# Calculated formation energy, Poisson's ratio, shear modulus and bulk modulus for crystals that contain lead

In this section we look at 18 crystals that contain lead, whose formation energy, Poisson's ratio, shear modulus and bulk modulus were calculated with PET-MAD-S 1.6 in UPET and are given in the table below.

| crystal | structure | formation energy (eV/atom) | Poisson's ratio | shear modulus (GPa) | bulk modulus (GPa) |
|---|---|---|---|---|---|
| Hg3PbS4 | P-43m | -0.26 | 0.46 | 4 | 49.7 |
| Cu2HgPbTe4 | I-42m | -0.16 | 0.38 | 11 | 43.7 |
| Si5Pb3 | Cm | 0.32 | 0.36 | 16 | 49.4 |
| Si3Pb3N8 | R3 | 0.14 | 0.36 | 46 | 145.1 |
| Li2HgPbTe4 | I-42m | -0.53 | 0.35 | 8 | 26.1 |
| CaZrAg2Pb2 | P-62m | -0.27 | 0.34 | 25 | 68.4 |
| CdPbP2 | R3m | 0.05 | 0.32 | 21 | 53.7 |
| HgPbS2 | P4/mmm | -0.36 | 0.32 | 25 | 61.8 |
| Mg2Pb | CdI2 type | -0.02 | 0.32 | 15 | 38.5 |
| Zn3Cd2PbSe6 | Cm | -0.73 | 0.32 | 18 | 42.9 |
| GeSnPb2 | Pmm2 | 0.17 | 0.32 | 17 | 40.6 |
| Cd2PbSe2S | P-3m1 | -0.67 | 0.32 | 26 | 62.8 |
| CaAl4PbTe8 | P422 | -0.75 | 0.29 | 14 | 28.4 |
| MgSnPbSe3 | P3m1 | -0.82 | 0.28 | 27 | 53.4 |
| Y3Ag3Si2Pb | P-6 | -0.58 | 0.27 | 45 | 84.5 |
| ZnBePb2As4 | Ama2 | -0.10 | 0.26 | 32 | 56.4 |
| Sr2Al3Ge3PbH3 | R3 | -0.34 | 0.22 | 31 | 45.6 |
| Si3PbC4 | Pmm2 | 0.24 | 0.21 | 136 | 190.3 |

Of the crystals in the table, Si5Pb3 has the highest formation energy, 0.32 eV/atom, and MgSnPbSe3 the lowest, -0.82 eV/atom. In this table, the formation energy and the Poisson's ratio show no clear relation to each other.